Results for crystals of space group Cm: volume per atom, minimum optical phonon frequency, formation energy and bulk modulus

The table below lists the volume per atom, minimum optical phonon frequency, formation energy and bulk modulus of 10 crystals of space group Cm, calculated with PET-OMAD-S in UPET 0.3.1.

| crystal | volume per atom (Å³) | min. optical phonon at Γ (cm⁻¹) | formation energy (eV/atom) | bulk modulus (GPa) |
|---|---|---|---|---|
| AlIn5As6 | 27.276 | 41.3 | −0.23 | 55 |
| Mg4TeSe2S | 26.765 | 42.3 | −1.15 | 44 |
| Pt2SnPb7 | 26.448 | 37.8 | −0.14 | 47 |
| MgHg3Se2S2 | 26.278 | 19.1 | −0.45 | 52 |
| Ga8Sb3As5 | 24.819 | 46.1 | −0.22 | 56 |
| Zn2Be2Te3S | 22.635 | 49.0 | −0.48 | 59 |
| InTlN2 | 16.436 | 51.4 | 0.40 | 115 |
| TiTa5Si3C3 | 13.604 | 81.8 | −0.47 | 198 |
| HfTa2Nb2C5 | 11.196 | 109.9 | −0.75 | 279 |
| ZrHf2TiN4 | 11.001 | 128.9 | −1.94 | 239 |

There is a general tendency for the bulk modulus to be lower in crystals whose volume per atom is larger, with some departures. One departure from the trend: AlIn5As6 has a larger volume per atom than Pt2SnPb7 (27.276 Å³ versus 26.448 Å³), while its bulk modulus is higher (55 GPa versus 47 GPa).

Some of the crystals considered exist only on paper, and calculations of this type do not indicate which of them can be made.